Results for crystals that contain oxygen: Poisson's ratio and lattice thermal conductivity at 300 K

This table holds Poisson's ratio and lattice thermal conductivity at 300 K of 7 crystals that contain oxygen, all worked out by calculation in UPET 0.3.1 with PET-MAD-S 1.6.

```
crystal     structure  Poisson's ratio  lattice thermal conductivity at 300 K (W/(m K))
Ba3HfSn2O9      P-3m1             0.23                                             8.28
AgBO2           I-42d             0.31                                             7.32
Al2O3            R-3c             0.23                                            31.98
AlGaAg2O4       P-3m1             0.35                                            26.00
InCuO2           R-3m             0.38                                            18.87
MgIn2O4        spinel             0.32                                            24.60
TiO2         I4_1/amd             0.37                                             8.61
```

No clear pattern links the Poisson's ratio to the lattice thermal conductivity at 300 K among these crystals.